**The formation energy and minimum direct gap of crystals of space group P-3m1**

This table holds calculated values, not measured ones: the formation energy and minimum direct gap of 6 crystals of space group P-3m1, obtained with PBE in VASP. The column for mean atomic mass needs no calculation. It follows from the formula of each crystal.

| crystal | formation energy (eV/atom) | minimum direct gap (eV) | mean atomic mass (u) |
|---|---|---|---|
| Ca4Nb2O9 | −2.8643 | 3.076 | 33 |
| Mg3ZrSn2O9 | −1.9221 | 1.555 | 36 |
| Sr4Nb2O9 | −2.8932 | 3.035 | 45 |
| Sr3Nb2CdO9 | −2.6620 | 3.059 | 47 |
| Sr2ZrSnS6 | −1.2815 | 0.830 | 58 |
| Ba4Nb2O9 | −2.8962 | 3.098 | 59 |

I find the largest minimum direct gap for Ba4Nb2O9, 3.098 eV, and the smallest for Sr2ZrSnS6, 0.830 eV. As a tendency, the minimum direct gap falls as the formation energy rises in this table. Ca4Nb2O9 and Sr4Nb2O9 go against this: with −2.8643 eV/atom against −2.8932 eV/atom, Ca4Nb2O9 has the higher formation energy, while its minimum direct gap (3.076 eV) is larger than that of Sr4Nb2O9 (3.035 eV). Going down a group does not change the minimum direct gap in one direction here: Ca4Nb2O9 3.076 eV, Sr4Nb2O9 3.035 eV, Ba4Nb2O9 3.098 eV.